For 9 films that contain selenium I computed the minimum direct gap, electron affinity and ionisation energy with PBEsol in GPAW 26.7.0. The table gives the results. The geometries used here had been relaxed with LDA in advance.

```json
[
  {"crystal": "CdPbTeSe(11-20)", "crystal structure": "R3m", "film": "4.2 Å", "minimum direct gap (eV)": 1.885, "electron affinity (eV)": 3.53, "ionisation energy (eV)": 4.91},
  {"crystal": "ZnCd2Te2Se(010)", "crystal structure": "Imm2", "film": "6.5 Å", "minimum direct gap (eV)": 1.158, "electron affinity (eV)": 3.94, "ionisation energy (eV)": 5.10},
  {"crystal": "Cd2TeSe(11-20)", "crystal structure": "P3m1", "film": "8.8 Å", "minimum direct gap (eV)": 1.567, "electron affinity (eV)": 3.99, "ionisation energy (eV)": 5.56},
  {"crystal": "Ge2Sb2Se5(010)", "crystal structure": "Cm", "film": "11.2 Å", "minimum direct gap (eV)": 0.547, "electron affinity (eV)": 4.02, "ionisation energy (eV)": 4.49},
  {"crystal": "SiSe2O6(010)", "crystal structure": "P2_1/c", "film": "6.5 Å", "minimum direct gap (eV)": 2.543, "electron affinity (eV)": 4.48, "ionisation energy (eV)": 7.01},
  {"crystal": "ZnHg2Te2Se(010)", "crystal structure": "–", "film": "13 Å, Se at the surface", "minimum direct gap (eV)": 0.503, "electron affinity (eV)": 4.51, "ionisation energy (eV)": 5.01},
  {"crystal": "GaCu2BSe4(100)", "crystal structure": "I-4", "film": "13.3 Å", "minimum direct gap (eV)": 0.503, "electron affinity (eV)": 4.68, "ionisation energy (eV)": 4.96},
  {"crystal": "GaTlSe2(100)", "crystal structure": "I4/mcm", "film": "7.8 Å", "minimum direct gap (eV)": 0.915, "electron affinity (eV)": 4.79, "ionisation energy (eV)": 5.55},
  {"crystal": "Sc2SeS2(100)", "crystal structure": "I-4m2", "film": "7.6 Å", "minimum direct gap (eV)": 0.438, "electron affinity (eV)": 5.25, "ionisation energy (eV)": 5.69}
]
```

Most crystals with a larger minimum direct gap have a smaller electron affinity. This does not hold for SiSe2O6(010) and ZnCd2Te2Se(010). With 2.543 eV against 1.158 eV, SiSe2O6(010) has the larger minimum direct gap, yet its electron affinity is larger: 4.48 eV against 3.94 eV.

Sc2SeS2(100) has the largest electron affinity in the table (5.25 eV), and CdPbTeSe(11-20) has the smallest electron affinity (3.53 eV). The 3 crystals that contain cadmium have a mean electron affinity of 3.82 eV, the others one of 4.62 eV.